**Comparison of band gap and effective hole mass across crystals of three elements**

For 6 crystals of three elements, the band gap and effective hole mass were calculated with PBE, using FLEUR MaX-R8.1, and the results are collected in the following table. Before the values were computed, the structures were relaxed with PBEsol. The mean atomic mass is not a result of the calculations but follows directly from the chemical formula.

| crystal | structure | band gap (eV) | hole mass (mₑ) | mean atomic mass (u) |
|---|---|---|---|---|
| CaLiSb | P4/nmm | 0.76 | 0.27 | 56 |
| Mg5Zn2O7 | C2/m | 2.79 | 1.58 | 26 |
| ZnHgS2 | P3m1 | 0.49 | 0.21 | 83 |
| CdPbSe2 | R-3m | 0.36 | 0.42 | 119 |
| TiSiC2 | R3m | 1.29 | 1.37 | 25 |
| In3AsP2 | I-4m2 | 0.31 | 0.07 | 80 |

The effective hole mass and the band gap are seen to rise together in most cases, so that crystals with a larger effective hole mass tend to show a larger band gap. If CdPbSe2 is compared with CaLiSb, the tendency is seen to be reversed. The effective hole mass of CdPbSe2 (0.42 mₑ) is larger than that of CaLiSb (0.27 mₑ), whereas its band gap (0.36 eV) is smaller than that of CaLiSb (0.76 eV). The largest band gap in the table is found for Mg5Zn2O7, at 2.79 eV, and the smallest band gap for In3AsP2, at 0.31 eV.